Calculations with PBE+U in VASP 6.6.1 were carried out for 9 crystals of space group Immm that contain oxygen. The table gives the resulting band gap on the k-point mesh, volume per atom, formation energy and maximum atomic spin moment. Zero stands for any gap under 0.1 eV.

| crystal | gap on the k-point mesh (eV) | volume per atom (Å³) | formation energy (eV/atom) | max. spin moment of an atom (μB) |
|---|---|---|---|---|
| LuCo7O12 | 0.8 | 9.1 | -1.59 | 1.98 |
| GdCr4Cu3O12 | 0.4 | 10.2 | -2.02 | 6.84 |
| MnZn2O3 | 0.4 | 10.6 | -1.74 | 4.59 |
| Sr2Ni3O5 | 1.4 | 12.6 | -1.84 | 1.74 |
| Eu2Mn3O5 | 0.0 | 14.0 | -2.34 | 6.71 |
| SrEu3Ta4O14 | 0.2 | 14.1 | -3.48 | 6.73 |
| Sr3Fe2O5 | 1.6 | 15.0 | -2.46 | 3.68 |
| Ba2SrNi2O5 | 1.6 | 16.1 | -2.17 | 1.70 |
| Cr2In6SnO8 | 0.0 | 17.5 | -1.44 | 3.71 |

Across the table, the band gap on the k-point mesh tends to decrease as the maximum atomic spin moment increases, though not in every case. One departure from the trend concerns GdCr4Cu3O12 and Cr2In6SnO8. With a maximum atomic spin moment of 6.84 μB, GdCr4Cu3O12 lies above Cr2In6SnO8 at 3.71 μB, but its band gap on the k-point mesh, 0.4 eV, is larger than that of Cr2In6SnO8, 0.0 eV. Although the maximum atomic spin moment is almost identical for Sr3Fe2O5 (3.68 μB) and Cr2In6SnO8 (3.71 μB), the band gap on the k-point mesh is 1.6 eV for the former and 0.0 eV for the latter. For the 4 crystals that contain strontium, the band gap on the k-point mesh averages 1.2 eV. The corresponding figure for the other crystals is 0.3 eV.